Calculated net spin moments per atom for crystals that contain iron

Below are calculated net spin moments per atom for 9 crystals that contain iron. Method: PBE, program: SIESTA. All structures come from an earlier relaxation with PBEsol. Mean atomic mass is listed for reference. It follows from the formula.

```
crystal     structure  net moment per atom (μB)  mean atomic mass (u)
Fe3Pt      Cu3Au type                       2.1                    91
Fe7Ni3Pt4          Pm                       1.6                    96
FeNi6Pt          Cmcm                       0.9                    75
NaMnFeAs2        Cmme                       0.7                    57
Lu2AlFeO6        I4/m                       0.5                    53
FeMoB           P-62m                       0.4                    54
FeCuPt2          Pmmm                       0.0                   127
BiFeO3            R3c                       0.0                    63
FeAs             Pnma                       0.0                    65
```

Sorting by mean atomic mass tells little about net spin moment per atom. The two look unrelated in this set. Splitting the table: 4 crystals contain platinum, and their mean net spin moment per atom is 1.2 μB, against 0.3 μB for the remaining ones.